**Calculated Young's modulus, elastic constant C44 and elastic constant C12, crystals of three elements**

Below are 15 crystals of three elements with their Young's modulus, elastic constant C44 and elastic constant C12. All values are calculated: MACE-MPA-0, run in MACE.

```
crystal           structure  Young's modulus (GPa)  C44 (GPa)  C12 (GPa)
In2AuSb3              P-3m1                   31.1         17       36.6
Cd4HgS5                 R3m                   39.5         12       40.7
MgCd4S5                 R3m                   40.6         13       46.2
Sc2InPd               F-43m                   67.7         48       76.2
V2CrO6                I-42m                   83.1         14      146.2
Al6CoNi               P-6m2                   96.9         47      150.5
Ca2FeH6               Fm-3m                  119.1         41       27.1
CeLu2H9               P-3m1                  153.5         45       61.4
Co3Ni4Si4              P3m1                  169.0         51      212.8
CsSbO3     cubic perovskite                  170.8         80       52.9
IrMoSi         half-Heusler                  216.6         88      224.5
B5P4N                   R3m                  224.5         85      129.1
Zr3CN                   R32                  242.4         88      118.4
Co3Pt2W5             P4/mmm                  351.3        153      193.1
TiTaN2                P-3m1                  382.1        105      203.6
```

The Young's modulus is highest for TiTaN2, with 382.1 GPa, and lowest for In2AuSb3, with 31.1 GPa. Where the elastic constant C44 is higher, the Young's modulus is mostly higher as well. Compare Sc2InPd and Ca2FeH6. The elastic constant C44 of Sc2InPd is higher (48 GPa against 41 GPa), but its Young's modulus, 67.7 GPa, is lower than that of Ca2FeH6, 119.1 GPa. Averaged over the 3 crystals that contain nitrogen, the Young's modulus is 283.0 GPa. For the others it is 128.3 GPa.